Table of shear modulus, Debye temperature and elastic constant C11: crystals of space group P-62m

For 13 crystals of space group P-62m, SevenNet calculations at the SevenNet-0 level give the shear modulus, Debye temperature and elastic constant C11 shown below.

```
crystal,shear modulus (GPa),elastic Debye temperature (K),C11 (GPa)
TaNb5C6,86.39,469,406.4
Fe6Ge2B,54.43,388,206.4
Ti3Co3Si2Ge,53.85,416,233.0
V10Si3Sn3,48.32,369,242.8
Ni6Si2Ge,42.95,352,244.2
Hf3Fe3Ge2Pb,39.00,239,152.7
HfFePb,26.53,182,161.8
CaAgP,23.30,268,100.8
ThNa2F6,20.61,275,67.0
ThK2F6,17.35,251,61.6
ThRb2F6,17.12,229,61.8
ThAlRh,16.91,163,133.0
ThCs2F6,15.65,205,64.0
```

Elastic constant C11 ranges from 61.6 GPa for ThK2F6 to 406.4 GPa for TaNb5C6. As elastic constant C11 rises, shear modulus mostly rises too. Against this tendency, the elastic constant C11 of Ni6Si2Ge exceeds that of Fe6Ge2B (244.2 GPa against 206.4 GPa), while its shear modulus is lower: 42.95 GPa against 54.43 GPa. One element changes down a group, yet the elastic constant C11 rises at some steps and falls at others (ThNa2F6 67.0 GPa, ThK2F6 61.6 GPa, ThRb2F6 61.8 GPa, ThCs2F6 64.0 GPa). The 4 entries that contain fluorine average 63.6 GPa in elastic constant C11, against 209.0 GPa for all other entries.